We calculate the band gap and volume per atom of 6 crystals of space group C2/m with r2SCAN+D3(BJ), running the unnamed code, and collect the results in this table. The calculations do not produce the mean atomic mass. We compute it from the formula.

| crystal | band gap (eV) | volume per atom (Å³) | mean atomic mass (u) |
|---|---|---|---|
| ZnSnO2 | 0.000 | 13.0 | 54 |
| HfTiS4 | 0.549 | 20.7 | 59 |
| Hf2TiSe4S2 | 0.373 | 23.2 | 87 |
| Al2Te5 | 1.192 | 32.5 | 99 |
| Ga2Te5 | 0.545 | 32.1 | 111 |
| Sb2Te3 | 0.364 | 33.2 | 125 |

The volume per atom ranges from 13.0 Å³ for ZnSnO2 to 33.2 Å³ for Sb2Te3. In most cases, a crystal whose mean atomic mass is higher also has a larger volume per atom. Compare Ga2Te5 with Al2Te5: Ga2Te5 has a higher mean atomic mass (111 u against 99 u), and still its volume per atom is smaller (32.1 Å³ against 32.5 Å³). For the 3 crystals that contain tellurium, the volume per atom averages 32.6 Å³, compared with 19.0 Å³ for the rest.